This table holds densities of states near the Fermi level of 13 crystals of space group R3m. None of it is measured. I calculated everything with MS2 in VASP. I relaxed all crystal structures with r2SCAN before these calculations. The mean atomic mass column comes straight from the formula.

```json
[
  {"crystal": "ZnHgTeS", "mean atomic mass (u)": 106.4, "DOS within 0.2 eV of the Fermi level (states/eV per atom)": 0.04},
  {"crystal": "In2SbN", "mean atomic mass (u)": 91.4, "DOS within 0.2 eV of the Fermi level (states/eV per atom)": 0.31},
  {"crystal": "In2AsN", "mean atomic mass (u)": 79.6, "DOS within 0.2 eV of the Fermi level (states/eV per atom)": 0.17},
  {"crystal": "Ti2FeCoSb2", "mean atomic mass (u)": 75.7, "DOS within 0.2 eV of the Fermi level (states/eV per atom)": 0.42},
  {"crystal": "Si3Ge3Pb2C2", "mean atomic mass (u)": 74.1, "DOS within 0.2 eV of the Fermi level (states/eV per atom)": 0.20},
  {"crystal": "In2PN", "mean atomic mass (u)": 68.7, "DOS within 0.2 eV of the Fermi level (states/eV per atom)": 0.11},
  {"crystal": "Hf2Si3Ge3C2", "mean atomic mass (u)": 68.3, "DOS within 0.2 eV of the Fermi level (states/eV per atom)": 0.49},
  {"crystal": "Cd3GeS4", "mean atomic mass (u)": 67.3, "DOS within 0.2 eV of the Fermi level (states/eV per atom)": 0.08},
  {"crystal": "Zr3HfC3N", "mean atomic mass (u)": 62.8, "DOS within 0.2 eV of the Fermi level (states/eV per atom)": 0.16},
  {"crystal": "Zr2Si3Ge3C2", "mean atomic mass (u)": 50.9, "DOS within 0.2 eV of the Fermi level (states/eV per atom)": 0.53},
  {"crystal": "ZrTiNb2N4", "mean atomic mass (u)": 47.6, "DOS within 0.2 eV of the Fermi level (states/eV per atom)": 0.39},
  {"crystal": "Si5Ge4C", "mean atomic mass (u)": 44.3, "DOS within 0.2 eV of the Fermi level (states/eV per atom)": 0.04},
  {"crystal": "Si7C", "mean atomic mass (u)": 26.1, "DOS within 0.2 eV of the Fermi level (states/eV per atom)": 0.02}
]
```

Of all entries, Zr2Si3Ge3C2 has the highest density of states near the Fermi level (0.53 states/eV per atom) and Si7C the lowest (0.02 states/eV per atom). The mean atomic mass and the density of states near the Fermi level show no clear connection here. Compare Hf2Si3Ge3C2 and Cd3GeS4: mean atomic mass 68.3 u and 67.3 u, nearly equal. Density of states near the Fermi level 0.49 states/eV per atom and 0.08 states/eV per atom, clearly apart. In the series In2PN 0.11 states/eV per atom, In2AsN 0.17 states/eV per atom, In2SbN 0.31 states/eV per atom, one element steps down its group, and the density of states near the Fermi level rises at each step.